**Ionisation energy, electron affinity and band gap calculated for sheets that contain antimony**

The following table contains calculated values of ionisation energy, electron affinity and band gap for 12 sheets that contain antimony. The calculations were carried out in VASP 6.6.1 with r2SCAN+rVV10. Before these calculations, the crystal structures had been relaxed with r2SCAN+D3(BJ).

```
crystal              form  ionisation energy (eV)  electron affinity (eV)  band gap (eV)
SbPO4        single layer                   6.985                     2.0          4.998
Ge3Sb2O9         2 layers                   5.887                     2.0          3.891
SbAsO4           2 layers                   6.726                     2.8          3.925
AgSbP2Se6        2 layers                   5.562                     4.1          1.445
Sb2S3            3 layers                   5.616                     4.1          1.494
Sb4Te5Se     single layer                   5.035                     4.3          0.741
Bi3SbTe6     single layer                   5.439                     4.3          1.124
BiSb5Te9         2 layers                   4.957                     4.3          0.633
Sb6Te7Se2        2 layers                   5.005                     4.4          0.605
Bi2Sb2Te5Se      3 layers                   5.050                     4.6          0.485
BiSbTeSe2    single layer                   5.792                     4.7          1.131
Sb2Se3           3 layers                   5.279                     4.9          0.361
```

It can be seen that band gap and ionisation energy mostly rise together: the crystals with a larger band gap usually have a higher ionisation energy. Not all crystals follow the trend, as BiSb5Te9 and Sb2Se3 show. The band gap is larger for BiSb5Te9 (0.633 eV versus 0.361 eV), but the ionisation energy of BiSb5Te9, 4.957 eV, is lower than that of Sb2Se3, 5.279 eV.